**Table of maximum shift of a host atom and maximum gap near the Fermi level for hydrogen interstitials**

The table below gives the maximum shift of a host atom and maximum gap near the Fermi level of 12 hydrogen interstitials, calculated with PBEsol in the unnamed plane-wave code.

| crystal | crystal structure | defect | max. shift of a host atom (Å) | max. gap near the Fermi level (eV) |
|---|---|---|---|---|
| Al2InAs3 | P3m1 | H interstitial, cell of 55 atoms | 0.580 | 0.9 |
| GaAlN2 | P3m1 | H interstitial, cell of 37 atoms | 0.481 | 2.4 |
| Mg3TeO6 | R-3 | H interstitial, cell of 41 atoms | 0.385 | 2.5 |
| MnCdSe2 | Cm | H interstitial, cell of 33 atoms | 0.300 | 0.7 |
| YNbO4 | P2/c | H interstitial, cell of 25 atoms | 0.220 | 3.3 |
| SiGe3N4O2 | P1 | H interstitial, cell of 31 atoms | 0.210 | 3.0 |
| K6Si2O7 | P2_1/c | H interstitial, cell of 31 atoms | 0.206 | 3.0 |
| TaAlO4 | Pbcn | H interstitial, cell of 49 atoms | 0.204 | 3.4 |
| MgF2 | P4_2/mnm | H interstitial, cell of 25 atoms | 0.180 | 3.1 |
| Al2S3 | R-3c | H interstitial, cell of 41 atoms | 0.175 | 2.0 |
| HfSiO4 | I4_1/a | H interstitial, cell of 25 atoms | 0.157 | 4.7 |
| SrHfO3 | Pnma | H interstitial, cell of 41 atoms | 0.145 | 4.3 |

The maximum shift of a host atom ranges from 0.145 Å for the H interstitial in SrHfO3 to 0.580 Å for the H interstitial in Al2InAs3. Crystals with a larger maximum shift of a host atom tend to have a smaller maximum gap near the Fermi level. One departure from the tendency involves the H interstitial in YNbO4 and the H interstitial in Al2S3. Although the H interstitial in YNbO4 has the larger maximum shift of a host atom of the two, at 0.220 Å against 0.175 Å, its maximum gap near the Fermi level of 3.3 eV is larger than the 2.0 eV of the H interstitial in Al2S3.